Calculated maximum shift of a host atom and maximum atomic spin moment for point defects in crystals that contain molybdenum

This entry collects maximum shift of a host atom and maximum atomic spin moment of 14 point defects in crystals that contain molybdenum, each obtained with PBE in VASP.

| crystal | crystal structure | defect | max. shift of a host atom (Å) | max. spin moment of an atom (μB) |
|---|---|---|---|---|
| W3MoO12 | P4mm | W vacancy (site 2 of 3), cell of 31 atoms | 1.8 | 0.3 |
| ZrHf2MoO8 | Amm2 | O vacancy (site 2 of 6), cell of 23 atoms | 0.5 | 1.7 |
| MoSnO4 | Cmmm | H interstitial, cell of 25 atoms | 0.5 | 1.9 |
| Ba2NiMoO6 | Fm-3m | O vacancy, cell of 29 atoms | 0.3 | 1.4 |
| CdMoSnO6 | P312 | H interstitial, cell of 28 atoms | 0.2 | 0.3 |
| TiCo6Mo | P-6m2 | Ti-on-Co antisite (site 2 of 2), cell of 24 atoms | 0.1 | 0.5 |
| MoS2 | – | Mo-on-S antisite, sheet, cell of 36 atoms | 0.1 | 1.7 |
| SrHfMoO6 | F-43m | Sr vacancy, cell of 35 atoms | 0.1 | 0.1 |
| VCo2MoSi2 | P-4m2 | Co-on-V antisite, cell of 24 atoms | 0.1 | 1.7 |
| WMo2Se4S2 | – | W-on-Se antisite (next to 1 Mo and 2 W), sheet, cell of 27 atoms | 0.1 | 1.1 |
| TiAl5CoMo | P4/mmm | Co-on-Al antisite (next to 8 Al and 4 Mo), cell of 32 atoms | 0.1 | 1.6 |
| TiMoN2 | P3m1 | N vacancy (site 2 of 4), cell of 31 atoms | 0.1 | 0.4 |
| TaCo6Mo | P4/mmm | Co vacancy (next to 8 Co and 4 Mo), cell of 31 atoms | 0.1 | 0.5 |
| TiNb2MoN4 | P-6m2 | N vacancy (next to 3 Mo and 3 Nb), cell of 31 atoms | 0.1 | 0.2 |

The table gives no sign of a systematic relation between maximum shift of a host atom and maximum atomic spin moment. The maximum atomic spin moment ranges from 0.1 μB for the Sr vacancy in SrHfMoO6 to 1.9 μB for the H interstitial in MoSnO4.